Calculated values of the minimum direct gap, electron affinity and ionisation energy are given below for 11 films with (10-10) faces. They were obtained with HSE06@PBE, using GPAW 26.7.0. Prior to these calculations, the structures had been relaxed with PBE.

| crystal | crystal structure | film | minimum direct gap (eV) | electron affinity (eV) | ionisation energy (eV) |
|---|---|---|---|---|---|
| GaN(10-10) | wurtzite | 13.9 Å | 2.68 | 3.9 | 6.53 |
| Na3Sb(10-10) | P6_3/mmc | 4.6 Å | 0.85 | 2.3 | 3.16 |
| Zn3Te2O(10-10) | – | 11 Å, O at the surface | 1.28 | 4.4 | 5.67 |
| ZnO(10-10) | wurtzite | 11.4 Å | 2.51 | 4.8 | 7.35 |
| NaNbS2(10-10) | P6_3/mmc | 5.9 Å | 0.79 | 3.7 | 4.32 |
| In2SbAs(10-10) | – | 8 Å, Sb at the surface | 0.74 | 3.8 | 4.52 |
| GaIn5P6(10-10) | P31m | 6.2 Å | 2.01 | 4.0 | 5.81 |
| Mg6Te2SeS3(10-10) | P31m | 19.2 Å | 3.14 | 3.3 | 6.40 |
| AlGa5N6(10-10) | P31m | 14.4 Å | 3.20 | 3.6 | 6.78 |
| Li4ICl3(10-10) | – | 14 Å, I at the surface | 4.34 | 2.0 | 6.31 |
| Zn4S3O(10-10) | – | 13 Å, O at the surface | 2.72 | 3.7 | 6.43 |

The highest ionisation energy in the table is found for ZnO(10-10) (7.35 eV), and the lowest ionisation energy for Na3Sb(10-10) (3.16 eV). Crystals with a higher ionisation energy tend to have a larger minimum direct gap as well. The tendency does not hold for ZnO(10-10) and Li4ICl3(10-10). Here ZnO(10-10) has the higher ionisation energy (7.35 eV, against 6.31 eV for Li4ICl3(10-10)), but its minimum direct gap, 2.51 eV, is smaller than the 4.34 eV found for Li4ICl3(10-10). For Li4ICl3(10-10) and Zn4S3O(10-10) the ionisation energy is practically the same, 6.31 eV against 6.43 eV. The minimum direct gap, however, is 4.34 eV in the one case and 2.72 eV in the other.